**Calculated change in volume per atom and substitution energy of point defects in crystals that contain selenium**

All change in volume per atom and substitution energy values for the 9 point defects in crystals that contain selenium below were calculated in VASP at the PBEsol level.

```
crystal	crystal structure	defect	change in volume (%)	substitution energy (eV)
SrPb3Se2S2	R-3m	Ag-doped, cell of 32 atoms	-2.634	4.63
Zn3Hg3SeS5	P3m1	B-doped, cell of 36 atoms	-1.501	2.93
Zn5SeS4	Cm	Au-doped, cell of 30 atoms	0.562	2.61
Mg3Zn3Se5O	R3	In-doped, cell of 24 atoms	2.261	2.45
Pb3SeS2	I4/mmm	P-doped, cell of 30 atoms	-0.696	1.77
Re2MoSe4	P1	Ru-doped, cell of 28 atoms	-0.377	0.69
Bi2Se	I4_1/amd	Te-doped, cell of 24 atoms	1.131	0.25
Hg2SeS	P3m1	I-doped, cell of 36 atoms	2.138	-0.01
GaInCu2Se4	I-4	Mg-doped, cell of 32 atoms	2.578	-0.83
```

Among the entries, Ag-doped SrPb3Se2S2 has the highest substitution energy at 4.63 eV, while Mg-doped GaInCu2Se4 has the lowest, at -0.83 eV. In general, a higher substitution energy goes along with a smaller change in volume per atom in this set.

The tendency does not hold for every pair. Au-doped Zn5SeS4 has the higher substitution energy (2.61 eV against 1.77 eV for P-doped Pb3SeS2), yet its change in volume per atom of 0.562 % is larger than that of P-doped Pb3SeS2, at -0.696 %. Taken separately, the 5 crystals that contain sulfur average 2.39 eV in substitution energy, and the rest average 0.64 eV.

Only neutral defects are treated, and the energies assume that atoms are exchanged with the pure elements.